**Change in volume per atom and substitution energy for a set of phosphorus-doped crystals**

Calculations with PBE, carried out in VASP 6.6.1, provide the change in volume per atom and substitution energy of the 9 phosphorus-doped crystals listed in the table below.

```
crystal     crystal structure                     defect  change in volume (%)  substitution energy (eV)
AlSb              zinc blende  P-doped, cell of 32 atoms                -2.299                      -0.6
Ta2Si            antifluorite  P-doped, cell of 24 atoms                -0.631                      -0.6
CaMgAsBr                 Pmm2  P-doped, cell of 32 atoms                -0.579                      -0.1
Cd2SeS                   P3m1  P-doped, cell of 36 atoms                -0.008                       2.2
HfCdAu2Sn2                R3m  P-doped, cell of 24 atoms                 0.113                       0.4
Ta5AuS                  F-43m  P-doped, cell of 28 atoms                 0.235                       0.0
Ge                    diamond  P-doped, cell of 32 atoms                 0.237                       0.5
ZrHfCN                    R3m  P-doped, cell of 28 atoms                 3.086                       1.2
HfSiC2                   P3m1  P-doped, cell of 32 atoms                 3.104                       1.7
```

The substitution energy and the change in volume per atom tend to increase together: crystals with a higher substitution energy mostly show a larger change in volume per atom. Compared with P-doped Ge, P-doped Cd2SeS has the higher substitution energy (2.2 eV against 0.5 eV) and nevertheless the smaller change in volume per atom (-0.008 % against 0.237 %), contrary to the tendency. All defects are neutral, and their energies refer to the exchange of atoms with the pure elements.